This memo covers 6 crystals of space group Pmmn. For each one the table gives the transverse speed of sound, formation energy and Poisson's ratio, calculated with SevenNet-l3i5 in SevenNet 0.13.0.

| crystal | transverse speed of sound (km/s) | formation energy (eV/atom) | Poisson's ratio |
|---|---|---|---|
| NiPd | 2.518 | 0.0497 | 0.3397 |
| Ni3Pd | 2.343 | 0.0095 | 0.3730 |
| CoPdSi2 | 2.192 | -0.3355 | 0.3404 |
| TaNbC2 | 3.852 | -0.5827 | 0.2787 |
| Ta3AgO8 | 1.594 | -2.4731 | 0.3750 |
| Hf2SiSnO8 | 3.740 | -2.7324 | 0.2831 |

The transverse speed of sound ranges from 1.594 km/s for Ta3AgO8 to 3.852 km/s for TaNbC2. The data show an inverse link between Poisson's ratio and transverse speed of sound, although some crystals may not follow it. One exception is Ni3Pd: its Poisson's ratio is higher than that of CoPdSi2 (0.3730 against 0.3404), yet its transverse speed of sound is higher (2.343 km/s against 2.192 km/s).